**A table of mean nearest-neighbour distance, energy above the bulk, minimum direct gap and effective electron mass for single layers**

We calculated the mean nearest-neighbour distance, energy above the bulk, minimum direct gap and effective electron mass of 15 single layers with rev-vdW-DF2 in VASP 6.6.1 and list the results below.

```
crystal	mean nearest-neighbour distance (Å)	energy above the bulk (J/m²)	minimum direct gap (eV)	electron mass (mₑ)
Ga3InSe4	2.4977	0.247	1.8	0.155
BiSbTeSe2	2.9163	0.356	1.2	0.097
GaInS2	2.4488	0.267	2.0	0.219
Bi2Te3	3.1102	0.352	1.2	0.090
TlF	2.4617	0.225	3.6	0.375
PbBi2Se4	2.9522	0.322	1.2	0.112
AlCl3	2.3332	0.206	5.5	1.376
BiTeCl	2.9774	0.267	1.8	0.149
SnSeS	2.6492	0.297	1.3	0.347
PbI2	3.2494	0.169	2.9	0.265
GeI2	3.0182	0.217	2.5	0.232
Ge5Sn3Se4S4	2.5321	0.500	1.0	0.223
Bi2BrClO2	2.5980	0.329	3.0	0.260
Sb2S2O	2.3003	0.417	1.8	0.673
Mo2SeS3	2.4267	0.371	1.7	0.530
```

At the top of the energy above the bulk scale stands Ge5Sn3Se4S4 with 0.500 J/m², at the bottom PbI2 with 0.169 J/m². The energy above the bulk broadly decreases as the minimum direct gap increases across the table. Bi2BrClO2 is an exception: its minimum direct gap is larger than that of Ga3InSe4 (3.0 eV against 1.8 eV), yet its energy above the bulk is higher (0.329 J/m² against 0.247 J/m²). A mean energy above the bulk of 0.370 J/m² is found for the 5 crystals that contain sulfur, compared with 0.269 J/m² for all others.